## Calculated effective hole mass, volume per atom and effective electron mass for crystals that contain selenium

We run PBE+D3(BJ) calculations in VASP 6.6.1 on 14 crystals that contain selenium and collect their effective hole mass, volume per atom and effective electron mass in the table below.

| crystal | hole mass (mₑ) | volume per atom (Å³) | electron mass (mₑ) |
|---|---|---|---|
| Mo4Se7S (P3m1) | 1.1 | 19.409 | 0.578 |
| WMoTeSe3 (C2/m) | 1.1 | 20.922 | 0.499 |
| ZrSn4Se2S8 (P3m1) | 0.6 | 22.982 | 0.576 |
| Ga4Se3S (P-6m2) | 0.3 | 23.625 | 0.163 |
| Sb4Se3S3 (Pmc2_1) | 0.6 | 24.651 | 0.393 |
| Ga4TeSe3 (P3m1) | 0.1 | 25.716 | 0.082 |
| Al8Te3Se3S2 (P3m1) | 0.3 | 25.835 | 0.530 |
| Sb8Te4SeS7 (Pm) | 0.5 | 26.507 | 0.258 |
| Al4Te2SeS (P31m) | 0.3 | 26.528 | 0.533 |
| InBiSe3 (P2_1/m) | 0.3 | 26.623 | 0.181 |
| In2SeS (P3m1) | 0.2 | 27.700 | 0.100 |
| InBi2SbTeSe5 (Cm) | 0.2 | 28.239 | 0.253 |
| ScSb3Te4Se2 (R3m) | 0.3 | 29.132 | 0.356 |
| Bi2Sb2Te4SeS (Cm) | 0.1 | 30.142 | 0.156 |

If we compare any two crystals, the one with the larger volume per atom most often has the smaller effective hole mass. One exception shows up with ScSb3Te4Se2 and Ga4TeSe3: ScSb3Te4Se2 has the larger volume per atom (29.132 Å³ against 25.716 Å³), and still its effective hole mass is larger, 0.3 mₑ against 0.1 mₑ.

The 3 crystals that contain bismuth have a mean volume per atom of 28.335 Å³, and the others have one of 24.819 Å³. Of all these crystals, Mo4Se7S shows the smallest volume per atom at 19.409 Å³, while Bi2Sb2Te4SeS reaches 30.142 Å³, the largest volume per atom here.